### Crystals of three elements: mean nearest-neighbour distance, density of states near the Fermi level and density

For 15 crystals of three elements I ran PBE calculations in GPAW 26.7.0. The table gives the resulting mean nearest-neighbour distance, density of states near the Fermi level and density. Unlike the other columns, the mean atomic mass needs no calculation. The formula gives it.

| crystal | mean nearest-neighbour distance (Å) | DOS within 0.2 eV of the Fermi level (states/eV per atom) | mean atomic mass (u) | density (g/cm³) |
|---|---|---|---|---|
| InAuSb2 (R3m) | 2.7442 | 0.653 | 138.8 | 7.0 |
| MnFePt2 (P4/mmm) | 2.6989 | 0.681 | 125.2 | 14.3 |
| MnAuSi (half-Heusler) | 2.6046 | 0.211 | 93.3 | 8.5 |
| NiCu2Sn (Cmcm) | 2.5932 | 0.449 | 76.1 | 9.0 |
| TiAlMo2 (P4/mmm) | 2.6452 | 0.709 | 66.7 | 7.0 |
| HfNb3N4 (Pm-3m) | 2.2233 | 0.452 | 64.2 | 9.7 |
| AlNi2Se2 (I4/mmm) | 2.5332 | 1.048 | 60.5 | 5.7 |
| Zr2SN (P4/mmm) | 2.4635 | 0.544 | 57.1 | 6.3 |
| MnFeNi2 (P4/mmm) | 2.5234 | 0.775 | 57.0 | 8.0 |
| Ti3WSi4 (Pm) | 2.4771 | 0.583 | 55.0 | 6.2 |
| Mn6AlSi (Pm-3) | 2.2783 | 1.389 | 48.1 | 7.1 |
| CaCu2P2 (I4/mmm) | 2.5140 | 0.327 | 45.8 | 4.7 |
| Ti2CN (R-3m) | 2.1437 | 0.338 | 30.4 | 5.1 |
| TiVO4 (Cmmm) | 1.9401 | 0.492 | 27.1 | 4.3 |
| LiAgH3 (R3c) | 1.9167 | 0.111 | 23.6 | 4.1 |

Of all entries, MnFePt2 has the highest density (14.3 g/cm³) and LiAgH3 the lowest (4.1 g/cm³). Where the density is higher, the mean atomic mass is mostly higher as well. Compare HfNb3N4 and InAuSb2. The density of HfNb3N4 is higher (9.7 g/cm³ against 7.0 g/cm³), but its mean atomic mass, 64.2 u, is lower than that of InAuSb2, 138.8 u. I note that InAuSb2 has the heavier atoms and still the lower density. The reason is the space per atom, 32.9 Å³ for InAuSb2 compared with 11.0 Å³ for HfNb3N4. The density hardly differs between InAuSb2 (7.0 g/cm³) and Mn6AlSi (7.1 g/cm³). The mean atomic mass does: 138.8 u against 48.1 u.